# Calculated density and lattice parameter a of crystals of space group P6_3/mmc that contain tin

The values of density and lattice parameter a in this table are calculated, not measured. They come from r2SCAN+SOC runs in the unnamed code for 6 crystals of space group P6_3/mmc that contain tin.

| crystal | density (g/cm³) | a (Å) |
|---|---|---|
| Mg2PtSn | 7.75 | 4.61 |
| AlSn | 4.21 | 4.62 |
| AuSn | 9.67 | 4.75 |
| Ni3Sn | 9.77 | 5.25 |
| Ti3Sn | 6.11 | 5.89 |
| MgSn3 | 6.21 | 6.55 |

In this set, the lattice parameter a does not follow the density in any clear way.